For 9 crystals of three elements, the transverse speed of sound and band gap given here were computed with LDA, using GPAW.

```
crystal                transverse speed of sound (km/s)  band gap (eV)
KScO2 (R-3m)                                        4.5           3.56
ZrGeO4 (Cmmm)                                       4.4           1.42
GaCuO2 (R-3m)                                       3.2           1.02
Mg3ZnSe4 (P4/mmm)                                   3.1           0.21
GaInP2 (P3m1)                                       3.0           0.63
MgNi2Sb (Heusler)                                   2.5           0.00
GaInS3 (R3c)                                        2.4           0.37
BaPdAs (P-6m2)                                      2.0           0.00
AlGaAu (half-Heusler)                               1.8           0.00
```

Sorting the table by band gap shows the transverse speed of sound changing in the same direction in most cases, if not in all. Among the crystals that break the pattern are GaInP2 and Mg3ZnSe4, where a larger band gap for GaInP2 (0.63 eV against 0.21 eV) goes with a lower transverse speed of sound (3.0 km/s against 3.1 km/s). The 3 crystals that contain oxygen have a mean band gap of 2.00 eV, while the remaining ones average 0.20 eV.